# Crystals of two elements: density of states near the Fermi level and Fermi velocity

The density of states near the Fermi level and Fermi velocity given here for 12 crystals of two elements are computed values. They come from WC calculations carried out with SIESTA. Structural relaxation was done separately, using r2SCAN. The mean atomic mass in the table comes from the formula alone. No calculation was needed for it.

```
crystal   structure  DOS within 0.2 eV of the Fermi level (states/eV per atom)  mean atomic mass (u)  mean Fermi velocity (×10⁵ m/s)
YHg       CsCl type                                                        1.1                 144.7                           3.274
AgW3     Cu3Au type                                                        0.6                 164.8                           6.264
FeTe      NiAs type                                                        1.1                  91.7                           2.775
AlCu           R-3m                                                        0.3                  45.3                           9.691
CoTe      NiAs type                                                        0.9                  93.3                           3.265
NbN       NiAs type                                                        0.3                  53.5                           4.098
Ni3Ge    Cu3Au type                                                        0.6                  62.2                           1.443
VPt            Pmma                                                        1.0                 123.0                           3.123
GeC       rock salt                                                        0.4                  42.3                           7.238
TiSe      NiAs type                                                        0.7                  63.4                           2.432
CrTe      NiAs type                                                        0.4                  89.8                           3.815
Pt3Rh    Cu3Au type                                                        1.8                 172.0                           3.419
```

There is a tendency for density of states near the Fermi level and mean atomic mass to move in the same direction. Crystals with a higher density of states near the Fermi level mostly show a higher mean atomic mass. The trend does not hold for FeTe and AgW3. FeTe has a higher density of states near the Fermi level than AgW3 (1.1 states/eV per atom and 0.6 states/eV per atom). Its mean atomic mass of 91.7 u is still lower than the 164.8 u of AgW3. Ni3Ge and CrTe likewise depart from the tendency. Of the two, Ni3Ge has the higher density of states near the Fermi level (0.6 states/eV per atom against 0.4 states/eV per atom). Its mean atomic mass (62.2 u) is still lower than that of CrTe (89.8 u).